Calculated formation energy, volume per atom and band gap of crystals of four elements

For 9 crystals of four elements we have calculated the formation energy, volume per atom and band gap with revPBE, using VASP, and the results are collected in the following table. Unlike the other columns, the mean atomic mass is not calculated but follows from the formula alone.

```json
[
  {"crystal": "KHf2BiO6", "structure": "Amm2", "formation energy (eV/atom)": -2.55, "mean atomic mass (u)": 70, "volume per atom (Å³)": 14.683, "band gap (eV)": 3.48},
  {"crystal": "Hf2Si2PBr", "structure": "P4mm", "formation energy (eV/atom)": -0.65, "mean atomic mass (u)": 87, "volume per atom (Å³)": 18.835, "band gap (eV)": 0.00},
  {"crystal": "ZrSi3Ge2N8", "structure": "R-3m", "formation energy (eV/atom)": -0.40, "mean atomic mass (u)": 31, "volume per atom (Å³)": 10.118, "band gap (eV)": 0.71},
  {"crystal": "Zr2Si3GeN8", "structure": "R-3m", "formation energy (eV/atom)": -0.61, "mean atomic mass (u)": 32, "volume per atom (Å³)": 10.627, "band gap (eV)": 2.20},
  {"crystal": "Zr2TaWN2", "structure": "P4mm", "formation energy (eV/atom)": -0.36, "mean atomic mass (u)": 96, "volume per atom (Å³)": 15.068, "band gap (eV)": 0.00},
  {"crystal": "Hf2Si2PI", "structure": "P4mm", "formation energy (eV/atom)": -0.55, "mean atomic mass (u)": 95, "volume per atom (Å³)": 20.886, "band gap (eV)": 0.00},
  {"crystal": "Sr2ZrGeO6", "structure": "Fm-3m", "formation energy (eV/atom)": -2.61, "mean atomic mass (u)": 44, "volume per atom (Å³)": 13.057, "band gap (eV)": 3.91},
  {"crystal": "YSc2InN4", "structure": "I4/mmm", "formation energy (eV/atom)": -1.09, "mean atomic mass (u)": 44, "volume per atom (Å³)": 13.009, "band gap (eV)": 0.75},
  {"crystal": "Sr2TiGeO6", "structure": "Fm-3m", "formation energy (eV/atom)": -2.52, "mean atomic mass (u)": 39, "volume per atom (Å³)": 12.056, "band gap (eV)": 2.65}
]
```

A higher formation energy mostly goes together with a smaller band gap in this table, although some crystals depart from this. One departure from the rule is found in ZrSi3Ge2N8, whose formation energy of -0.40 eV/atom is higher than the -0.65 eV/atom of Hf2Si2PBr, while its band gap of 0.71 eV is larger than the 0.00 eV of Hf2Si2PBr. If we separate the 3 crystals that contain oxygen from the rest, the mean band gap is 3.35 eV in the first group and 0.61 eV in the second.

As a rule, revPBE gives band gaps smaller than those found in experiment.